**Lattice parameters a of crystals of space group R-3 that contain sulfur**

This table holds calculated lattice parameters a for 7 crystals of space group R-3 that contain sulfur. The method was SevenNet-l3i5, and the program SevenNet. The mean atomic mass requires no calculation of the kind described here. It is fixed by the formula.

```
crystal    mean atomic mass (u)  a (Å)
Li2NbBiS6                    51  6.310
Li2NbVS6                     35  6.127
Li2NbOsS6                    49  6.119
NiMo6S8                      59  9.470
Al3GaS6                      34  6.075
LiNbS3                       39  6.260
Li2NbSbS6                    42  6.300
```

The largest lattice parameter a in the table is that of NiMo6S8, at 9.470 Å, and the smallest is that of Al3GaS6, at 6.075 Å. The data show that a larger lattice parameter a is usually found alongside a higher mean atomic mass. One departure from this concerns Li2NbOsS6 and LiNbS3. Although the mean atomic mass of Li2NbOsS6 is higher, at 49 u against 39 u, its lattice parameter a is smaller, at 6.119 Å against 6.260 Å.